# Table of minimum direct gaps for crystals of four elements

Calculated with PBE0@PBE in GPAW, the minimum direct gaps of 11 crystals of four elements are set out below. The geometries were taken from an earlier relaxation with LDA. Unlike the other values, the mean atomic mass is fixed by the formula and was not calculated.

| crystal | structure | minimum direct gap (eV) | mean atomic mass (u) |
|---|---|---|---|
| Sr4SiIBr3 | P-43m | 1.33 | 83 |
| YZn3As2P | P-6m2 | 2.22 | 67 |
| YInAg2Te4 | I-4 | 2.59 | 116 |
| Zn5CdHg2S8 | Pm | 2.84 | 69 |
| Zn3CdSe3S | R3m | 3.02 | 72 |
| TaPb2BiO6 | I4/m | 3.49 | 90 |
| Cs2TaNbO6 | P4/mmm | 3.76 | 64 |
| Sr2CdWO6 | I4/m | 5.63 | 57 |
| Lu2AlGaO6 | P-6m2 | 6.01 | 54 |
| Sr3ZrHf2O9 | P4/mmm | 6.44 | 57 |
| ZrHfSi2O8 | I-4m2 | 8.29 | 38 |

Of the crystals listed, ZrHfSi2O8 has the largest minimum direct gap (8.29 eV) and Sr4SiIBr3 the smallest minimum direct gap (1.33 eV). There is a general tendency for a higher mean atomic mass to be accompanied by a smaller minimum direct gap. Compare TaPb2BiO6 with YZn3As2P: the mean atomic mass is 90 u for TaPb2BiO6 and 67 u for YZn3As2P, so higher for TaPb2BiO6, whereas the minimum direct gap of TaPb2BiO6, 3.49 eV, is larger than that of YZn3As2P, 2.22 eV. YInAg2Te4 and Sr4SiIBr3 likewise break the trend. The mean atomic mass of YInAg2Te4 is higher, at 116 u compared with 83 u, whereas its minimum direct gap is larger: 2.59 eV against 1.33 eV for Sr4SiIBr3. The 6 crystals that contain oxygen have a mean minimum direct gap of 5.60 eV, against 2.40 eV for the rest.